The table below lists the work function and mean nearest-neighbour distance of 9 films with (101) faces, calculated with r2SCAN in the unnamed plane-wave code.

| crystal | crystal structure | film | work function (eV) | mean nearest-neighbour distance (Å) |
|---|---|---|---|---|
| Zr2Ta10Si3(101) | – | 10 Å, Zr at the surface | 3.67 | 2.60 |
| NbRh(101) | P4/mmm | 9.1 Å | 4.55 | 2.68 |
| Ba2YCu3O6(101) | P4/mmm | 3.7 Å | 3.73 | 2.00 |
| Ta2Si(101) | – | 10 Å, Si at the surface | 3.96 | 2.57 |
| Co2SiSn3(101) | – | 8 Å, Si at the surface | 4.64 | 2.46 |
| Al5CoRu4(101) | P4/mmm | 11.6 Å | 3.92 | 2.50 |
| Ti5Sn2Sb8(101) | – | 11 Å, Sn at the surface | 4.11 | 2.79 |
| VMo4Si2Ge(101) | I4/mcm | 8.6 Å | 4.31 | 2.52 |
| Th4AlGa(101) | – | 9 Å, Ga at the surface | 3.12 | 3.04 |

The largest work function here is that of Co2SiSn3(101), 4.64 eV, and the smallest is found for Th4AlGa(101), 3.12 eV. The mean nearest-neighbour distance and the work function do not appear to be related in any clear way for these crystals.